Below are 12 crystals that contain silicon, each with its formation energy, density of states near the Fermi level, mean nearest-neighbour distance and density as calculated with PBEsol in VASP 6.6.1.

<table>
<tr><th>crystal</th><th>structure</th><th>formation energy (eV/atom)</th><th>DOS within 0.2 eV of the Fermi level (states/eV per atom)</th><th>mean nearest-neighbour distance (Å)</th><th>density (g/cm³)</th></tr>
<tr><td>TaNi3Si3Ge</td><td>Pm</td><td>-0.3580</td><td>0.4</td><td>2.35</td><td>8.08</td></tr>
<tr><td>HfTiSi2</td><td>Pmc2_1</td><td>-0.8498</td><td>0.3</td><td>2.52</td><td>7.47</td></tr>
<tr><td>NbNiSi4</td><td>R-3m</td><td>-0.3438</td><td>0.4</td><td>2.35</td><td>4.99</td></tr>
<tr><td>Co8SiN</td><td>P-42m</td><td>0.2777</td><td>1.0</td><td>2.00</td><td>7.56</td></tr>
<tr><td>ZnSiP2</td><td>P4/mmm</td><td>0.3567</td><td>0.4</td><td>2.61</td><td>4.44</td></tr>
<tr><td>ZrPdSi4</td><td>Amm2</td><td>-0.3410</td><td>0.5</td><td>2.57</td><td>5.61</td></tr>
<tr><td>BaZnSi</td><td>P6_3/mmc</td><td>-0.4019</td><td>0.3</td><td>2.81</td><td>4.93</td></tr>
<tr><td>CaAl2Si2</td><td>P-3m1</td><td>-0.3077</td><td>0.1</td><td>2.60</td><td>2.42</td></tr>
<tr><td>La2CoPdSi4</td><td>Amm2</td><td>-0.7722</td><td>0.4</td><td>2.52</td><td>6.28</td></tr>
<tr><td>MgSi2B2</td><td>Pnnm</td><td>0.1512</td><td>0.2</td><td>2.09</td><td>2.50</td></tr>
<tr><td>Si4GeC3</td><td>Pm</td><td>0.0754</td><td>0.1</td><td>1.94</td><td>3.74</td></tr>
<tr><td>VMoSi4</td><td>F222</td><td>-0.5370</td><td>0.5</td><td>2.49</td><td>5.55</td></tr>
</table>

In this table the formation energy and the mean nearest-neighbour distance show no clear relation. The mean nearest-neighbour distance ranges from 1.94 Å for Si4GeC3 up to 2.81 Å for BaZnSi.